## Poisson's ratio and transverse speed of sound of crystals that contain iron

The Poisson's ratio and transverse speed of sound below are computed values. We got them with MEAM in LAMMPS 22 Jul 2025, for 15 crystals that contain iron. The mean atomic mass is here for reference. It's fixed by the formula, not computed.

```
crystal     structure  mean atomic mass (u)  Poisson's ratio  transverse speed of sound (km/s)
Fe2CoNi2         R-3m                 57.60           0.3389                               2.9
MnFeCoNi2          Pc                 57.42           0.3314                               2.9
Fe4Co3Ni         Cmmm                 57.36           0.3506                               2.9
Fe5Co2           C2/m                 56.73           0.3141                               3.2
Mn2Fe3Co3        Pmmm                 56.78           0.3497                               2.8
Fe2CoNi          P2/m                 57.33           0.3615                               2.7
MnFeCo2          P2/m                 57.16           0.3620                               2.6
MnFeCoNi         P2/m                 57.10           0.3416                               2.8
Fe2CoNi2         I4mm                 57.60           0.3338                               2.9
FeCoNi           I4mm                 57.82           0.3380                               2.9
MnFeCo2Ni4       C2/m                 57.93           0.3182                               3.1
Mn2Fe3Co3        R-3m                 56.78           0.3461                               2.9
MnFe4Co3           Pm                 56.89           0.3321                               2.8
MnFe2Ni9        P-3m1                 57.91           0.3029                               3.1
Mn2FeCo5       I4/mmm                 57.55           0.3904                               2.3
```

Put the Poisson's ratio next to the transverse speed of sound. Mostly, when one goes up, the other goes down. The trend isn't perfect. Compare Fe4Co3Ni with MnFe4Co3. Poisson's ratio: 0.3506 and 0.3321. Transverse speed of sound: 2.9 km/s and 2.8 km/s. So Fe4Co3Ni has the higher Poisson's ratio, but its transverse speed of sound is higher. For the Poisson's ratio, the two ends are Mn2FeCo5 at 0.3904 and MnFe2Ni9 at 0.3029. One thing to keep in mind. These calculations do not tell us whether every one of these crystals can be made. Some exist only on paper.